Calculated mean nearest-neighbour distance and surface energy of films with (100) faces

The table below lists the mean nearest-neighbour distance and surface energy of 13 films with (100) faces. All values were calculated with PET-OMAD-S in UPET.

```
crystal          crystal structure    film  mean nearest-neighbour distance (Å)  surface energy (J/m²)
Hf5C2N3(100)                  R-3m   8.4 Å                                 2.13                    3.7
Sc4AlN5(100)                  C2/m  18.0 Å                                 2.11                    3.4
NbCrN(100)                  P4/nmm   7.6 Å                                 2.00                    3.1
HfTiMo2Si4(100)               C2/m  18.8 Å                                 2.49                    2.4
TiSi(100)                     Cmmm   9.0 Å                                 2.62                    1.7
YSc2InN4(100)                I-4m2  11.6 Å                                 2.22                    1.0
Al2Cd(100)                  I4/mmm   9.1 Å                                 2.81                    0.8
InAu3(100)                    Pmmn   7.1 Å                                 2.90                    0.8
LaSi2(100)                I4_1/amd  10.7 Å                                 2.57                    0.8
Cd5TeSe2S2(100)               Imm2   6.4 Å                                 2.54                    0.4
PbTe(100)                NiAs type   8.9 Å                                 3.06                    0.3
GePbSeS(100)                Pmn2_1   4.0 Å                                 2.65                    0.3
CsSrBr3(100)                  Pnma  16.8 Å                                 3.08                    0.2
```

The mean nearest-neighbour distance ranges from 2.00 Å for NbCrN(100) to 3.08 Å for CsSrBr3(100). The table shows a tendency for the mean nearest-neighbour distance to decrease as the surface energy increases. Hf5C2N3(100) and NbCrN(100) run against this tendency. Hf5C2N3(100) has the higher surface energy (3.7 J/m² against 3.1 J/m²), yet its mean nearest-neighbour distance is larger (2.13 Å against 2.00 Å).